**Ionisation energy and minimum direct gap across films that contain oxygen**

Calculations with PW91, run in GPAW, supply the ionisation energy and minimum direct gap of the 12 films that contain oxygen in the table. We take the geometries from an earlier relaxation with PBEsol.

| crystal | crystal structure | film | ionisation energy (eV) | minimum direct gap (eV) |
|---|---|---|---|---|
| BeO(11-20) | wurtzite | 8.1 Å | 7.38 | 6.0 |
| HfTiO4(110) | I4_1md | 4.7 Å | 7.89 | 3.8 |
| BiVO4(110) | I4_1/amd | 5.2 Å | 7.65 | 3.1 |
| LiTaO3(11-20) | R3c | 7.7 Å | 7.07 | 3.0 |
| ZnO(001) | rock salt | 6.4 Å | 5.12 | 2.3 |
| AlGaO3(11-20) | R-3 | 9.8 Å | 7.17 | 2.3 |
| LiGaO2(100) | Pna2_1 | 8.1 Å | 5.77 | 2.1 |
| MgZnO2(010) | – | 11 Å, Mg at the surface | 5.26 | 1.7 |
| Nb2O5(010) | Pmmn | 19.3 Å | 5.85 | 1.6 |
| Bi2SeO2(101) | I4/mmm | 11.1 Å | 4.39 | 1.5 |
| SnSiO4(010) | Cmmm | 9.7 Å | 6.88 | 1.3 |
| MgZn2CdO4(010) | – | 11 Å, Cd at the surface | 5.14 | 0.7 |

The table shows a tendency for the ionisation energy to increase along with the minimum direct gap. ZnO(001) and SnSiO4(010) run against this trend: ZnO(001) has the larger minimum direct gap (2.3 eV against 1.3 eV), yet its ionisation energy is lower, 5.12 eV against 6.88 eV. BeO(11-20) has the largest minimum direct gap in the table, 6.0 eV, and MgZn2CdO4(010) the smallest, 0.7 eV.